Table entries give the net spin moment per atom, mean nearest-neighbour distance and density for 7 crystals of space group Cm. These values come from PBEsol calculations carried out in VASP.

```
crystal      net moment per atom (μB)  mean nearest-neighbour distance (Å)  density (g/cm³)
CaMgMn3O8                         0.7                               1.9122             4.27
LiTiV2O6                          0.3                               1.9295             4.07
Mg3MnZnCdO6                       0.4                               1.9918             4.37
ZrTi3CrN5                         0.2                               2.0504             6.10
FeCoB                             0.9                               2.0947             8.15
MnCoB                             0.7                               2.1006             8.08
FeCo5                             1.7                               2.4305             9.26
```

The mean nearest-neighbour distance ranges from 1.9122 Å for CaMgMn3O8 to 2.4305 Å for FeCo5. In general, the density rises with the mean nearest-neighbour distance, though not in every case. The tendency does not hold for LiTiV2O6 and CaMgMn3O8: LiTiV2O6 has the larger mean nearest-neighbour distance, 1.9295 Å against 1.9122 Å, but a lower density, 4.07 g/cm³ against 4.27 g/cm³.